This table gives band gap, lattice parameter a and Fermi velocity for 11 crystals with the zinc-blende structure, all values calculated with PBE+D3(BJ) in VASP.

```
crystal,band gap (eV),a (Å),mean Fermi velocity (×10⁵ m/s)
LuTe,0.0,6.64,5.08
ScSe,0.0,5.98,4.14
MoN,0.0,4.62,3.94
BiP,0.0,6.43,5.41
BiI,0.0,7.43,3.50
BiSe,0.0,6.71,6.27
BiTe,0.0,7.13,6.17
InSe,0.0,6.50,4.79
GaSe,0.0,6.10,4.11
CuSe,0.0,5.43,5.34
LuS,0.0,5.90,6.03
```

Lattice parameter a and Fermi velocity are not clearly related in these crystals. The mean lattice parameter a is 6.92 Å for the 4 crystals that contain bismuth and 5.88 Å for the remainder.